The table below lists the shear modulus, maximum zone-centre phonon frequency without LO shift, formation energy and bulk modulus of 14 crystals of space group Cc, calculated with MACE-MPA-0 in MACE. Whether all of these crystals can be made is not something these calculations show. A few of them exist only on paper.

```
crystal   shear modulus (GPa)  max. phonon at Γ, no LO shift (cm⁻¹)  formation energy (eV/atom)  bulk modulus (GPa)
Ag2PbTe3                    4                                134.69                      -0.101                34.8
BaGa2O4                    33                                739.53                      -2.373                71.9
Nb2AsP                    102                                292.59                      -0.815               196.8
VMnPN                      45                                492.66                      -0.520               125.6
HfGeN2O                    23                                685.35                      -1.310                44.2
ZrSiN2O                    39                                833.46                      -1.775               121.0
PdPtSi2                    64                                350.16                      -0.627               166.1
CuAgAsS3                   15                                325.61                      -0.146                45.4
Na4GeO3                    21                                557.62                      -1.536                39.5
ZrTiN2O                    75                                736.62                      -2.017               169.5
Ca2MgTe3                    8                                222.51                      -1.236                30.1
NbSbO5                     68                                881.16                      -2.079               113.0
Hf2SiN4                    78                                777.59                      -1.374               149.1
KFeSeS                      7                                373.29                      -0.712                18.6
```

Crystals with a higher shear modulus mostly have a higher bulk modulus as well. NbSbO5 and VMnPN go against this: NbSbO5 has a shear modulus of 68 GPa and VMnPN one of 45 GPa, but the bulk modulus is 113.0 GPa for NbSbO5 and 125.6 GPa for VMnPN, so that of NbSbO5 is lower. For the 3 crystals that contain silicon, the mean bulk modulus is 145.4 GPa, while the other crystals average 80.9 GPa.